**Mean nearest-neighbour distances of crystals of four elements from calculation**

For 13 crystals of four elements, the mean nearest-neighbour distances listed here were calculated with PBE, using GPAW 26.7.0. Only the mean atomic mass was not calculated, since it follows directly from the formula.

| crystal | structure | mean nearest-neighbour distance (Å) | mean atomic mass (u) |
|---|---|---|---|
| Cs2NaAgF6 | I4/mmm | 2.28 | 51 |
| ZrTaSiC | P4/mmm | 2.47 | 78 |
| Cd6B2C3O3 | Pmm2 | 1.92 | 56 |
| Na4Ag2SbAs | Amm2 | 2.87 | 63 |
| ZrSiGe2O8 | Immm | 1.87 | 33 |
| ZrHf2MoO8 | Pmm2 | 2.10 | 56 |
| Co2Pt2SiGe3 | Pm | 2.40 | 94 |
| Ti4Ta3VC8 | C2/m | 2.17 | 55 |
| La2HfCoO6 | Fm-3m | 2.18 | 61 |
| Sr2ZrTiO6 | P4mm | 2.10 | 41 |
| In4TeSeS4 | P1 | 2.62 | 79 |
| TiSi4GeN8 | I-4 | 1.78 | 25 |
| NbW2Mo3C6 | P3m1 | 2.20 | 68 |

With 2.87 Å, Na4Ag2SbAs has the largest mean nearest-neighbour distance in the table, and TiSi4GeN8 has the smallest, at 1.78 Å. Broadly, the mean atomic mass and the mean nearest-neighbour distance move in the same direction: the higher the one, the larger the other, with some exceptions. Against this tendency, Co2Pt2SiGe3 has a higher mean atomic mass than Na4Ag2SbAs (94 u against 63 u) but a smaller mean nearest-neighbour distance (2.40 Å against 2.87 Å).